For 13 crystals that contain gold, the table gives the Fermi velocity and volume per atom as calculated with PBE in VASP. With PBE, volumes usually come out slightly too large and densities correspondingly slightly too low.

```
crystal,structure,mean Fermi velocity (×10⁵ m/s),volume per atom (Å³)
InAu,Cmmm,9.1,21.804
Li3Au,Fm-3m,7.2,15.556
Zn2CuAu,Heusler,13.6,14.745
ScAuPb2,Heusler,4.6,24.685
Ta2CuAu,Pmmm,4.6,16.469
GaAuO2,P3m1,1.3,13.923
NiAu,R-3m,2.9,14.660
Li2AuGe,F-43m,9.6,15.164
AuHg,NiAs type,11.5,23.980
LiAu3,I4/mmm,10.6,16.841
InAg2Au,P3m1,11.1,19.444
AuBiTe2,P3m1,4.1,37.487
Zn2AuPd,Heusler,11.2,15.280
```

Across these crystals, the Fermi velocity gives no clear indication of the volume per atom. The volume per atom ranges from 13.923 Å³ for GaAuO2 to 37.487 Å³ for AuBiTe2.